Computed band gap and Poisson's ratio for a set of crystals of space group P31m

For each of 9 crystals of space group P31m, we calculated the band gap and Poisson's ratio with r2SCAN, using the unnamed code, and the results are collected in the table below.

```
crystal        band gap (eV)  Poisson's ratio
SiGe6Sn5                0.00           0.2264
MgCd5SeS5               1.84           0.3667
Sc6AsN5                 2.14           0.3535
ZnCd5SeS5               1.58           0.3612
Si6GeSn5                0.34           0.2266
Cd5HgSeS5               1.18           0.3733
ScIn5N6                 0.99           0.3323
AlGa2In3As3P3           0.66           0.2677
Si2SnC                  0.55           0.2191
```

A larger band gap and a higher Poisson's ratio tend to go together in these crystals, even if not every crystal fits the pattern. One exception is worth pointing out: Sc6AsN5 has a larger band gap than Cd5HgSeS5 (2.14 eV against 1.18 eV), but its Poisson's ratio is lower, 0.3535 compared with 0.3733. The band gap ranges from 0.00 eV for SiGe6Sn5 up to 2.14 eV for Sc6AsN5.